### Calculated effective electron mass and effective hole mass of crystals that contain nitrogen

The following table gives effective electron mass and effective hole mass for 11 crystals that contain nitrogen. The values were obtained from r2SCAN calculations performed with VASP. All calculations start from geometries previously relaxed with PBE. The mean atomic mass column follows from the formulas and is not an outcome of the calculations.

\begin{tabular}{lrrrr}
\hline
crystal & structure & electron mass (mₑ) & mean atomic mass (u) & hole mass (mₑ) \\
\hline
Si2N2O & Cmc2\_1 & 0.45 & 20.04 & 2.342 \\
ScAl3In2N6 & P3m1 & 0.28 & 36.63 & 0.556 \\
GaAl3N4 & P3m1 & 0.28 & 25.84 & 0.709 \\
Al3InN4 & P3m1 & 0.28 & 31.47 & 0.744 \\
Sc2AlN3 & I-4m2 & 0.69 & 26.49 & 5.001 \\
ScAlN2 & R-3m & 0.39 & 24.99 & 0.479 \\
B2PN & P3m1 & 0.41 & 16.65 & 0.310 \\
YAl2InN4 & P3m1 & 0.23 & 39.21 & 0.718 \\
Al2GaP2N & I-4m2 & 0.16 & 33.27 & 0.312 \\
ScInN2 & R-3m & 0.72 & 46.95 & 0.430 \\
ScGaN2 & R-3m & 0.53 & 35.67 & 0.631 \\
\hline
\end{tabular}

The largest effective electron mass in the table belongs to ScInN2 (0.72 mₑ). The smallest belongs to Al2GaP2N (0.16 mₑ). For these crystals, effective electron mass and effective hole mass vary largely independently of one another.

Along ScAlN2 0.39 mₑ, ScGaN2 0.53 mₑ, ScInN2 0.72 mₑ, the effective electron mass rises consistently as the varying element descends its group. Separating the table into the 5 crystals that contain scandium and the rest gives mean values of effective electron mass of 0.52 mₑ and 0.30 mₑ, respectively.

Whether all of these crystals can be made is not addressed by calculations of this type, and some of them are purely hypothetical.